For 9 crystals with the hcp structure, the density of states near the Fermi level and Fermi velocity were calculated with WC using FLEUR and are given below. The crystal structures had previously been relaxed with PBE.

| crystal | DOS within 0.2 eV of the Fermi level (states/eV per atom) | mean Fermi velocity (×10⁵ m/s) |
|---|---|---|
| Pb | 0.564 | 11.222 |
| Ni | 2.057 | 2.099 |
| Ti | 1.104 | 2.688 |
| Zr | 1.044 | 3.236 |
| Tm | 11.746 | 0.315 |
| Pt | 1.952 | 3.648 |
| K | 0.755 | 7.882 |
| Ta | 1.307 | 4.730 |
| Cs | 1.244 | 5.324 |

With 11.746 states/eV per atom, the density of states near the Fermi level of Tm is the highest in the table. That of Pb, 0.564 states/eV per atom, is the lowest. As a rule, crystals whose Fermi velocity is higher have a lower density of states near the Fermi level. One departure is seen for Pt, whose Fermi velocity of 3.648 ×10⁵ m/s is higher than the 2.688 ×10⁵ m/s of Ti, while its density of states near the Fermi level of 1.952 states/eV per atom is higher than the 1.104 states/eV per atom of Ti.